# Sheets that contain selenium: electron affinity and band gap

The table below lists the electron affinity and band gap of 18 sheets that contain selenium, calculated with HSE03 in VASP. Structural relaxation had been done earlier, with PBE+D3(BJ).

```
crystal            form  electron affinity (eV)  band gap (eV)
HfSeS          4 layers                   5.002           1.11
GaInSeS        2 layers                   4.359           1.86
Y2Se3          3 layers                   4.582           2.27
GeSn3Se8       2 layers                   5.502           0.73
GeSnSe2S2  single layer                   5.472           0.75
GeSeS          2 layers                   5.863           0.34
ZrSe2          4 layers                   5.186           0.68
GaInSe2        2 layers                   4.116           1.78
Bi2Se3         3 layers                   5.093           0.68
SnSe2          4 layers                   5.227           1.02
Al2SeS     single layer                   3.819           2.66
Sc2CdSe4   single layer                   3.880           1.87
Sb2Se3     single layer                   4.282           1.17
MoSe2          4 layers                   4.038           1.20
WSe2       single layer                   3.348           2.04
SnSeS      single layer                   5.115           1.44
InSe           2 layers                   4.321           1.63
ZrHfSe4    single layer                   4.971           0.92
```

As a rule, though with some exceptions, the crystals with the larger electron affinities have the smaller band gaps. Not every pair follows the pattern. For Y2Se3 and MoSe2, the electron affinities are 4.582 eV and 4.038 eV, so Y2Se3 has the larger electron affinity, yet the band gaps are 2.27 eV and 1.20 eV, and the band gap of Y2Se3 is the larger one.

At 2.66 eV, the band gap of Al2SeS is the largest listed here. The smallest value, 0.34 eV, is that of GeSeS. The 3 crystals that contain germanium have a mean band gap of 0.61 eV, and the others one of 1.49 eV.